We calculated the minimum optical phonon frequency, formation energy and volume per atom of 9 crystals of space group P4/mmm with LDA, using GPAW. The results are given in the table.

```
crystal,min. optical phonon at Γ (cm⁻¹),formation energy (eV/atom),volume per atom (Å³)
RbNaPb2I6,-80,-1.059,46.42
RbNaPb2Br6,-86,-1.306,38.08
Ti2RuMo,146,-0.422,14.32
NbAlIr2,107,-0.789,14.18
NbAlRh2,135,-0.788,13.98
FePt,169,-0.150,13.00
NbAlCo2,167,-0.428,12.12
TaAlSn2O6,-151,-2.464,11.63
CoNiSi2,120,-0.470,10.45
```

The minimum optical phonon frequency is highest for FePt and lowest for TaAlSn2O6. The formation energy tends to be higher in crystals whose minimum optical phonon frequency is higher. Compare NbAlRh2 and CoNiSi2. The minimum optical phonon frequency is 135 cm⁻¹ for NbAlRh2 and 120 cm⁻¹ for CoNiSi2. The formation energy of NbAlRh2, −0.788 eV/atom, is nevertheless lower than that of CoNiSi2, −0.470 eV/atom. A negative entry in the phonon table marks an imaginary frequency. The corresponding structure is therefore not stable in the form shown. These calculations do not show whether all of these crystals can be made. Some exist only on paper.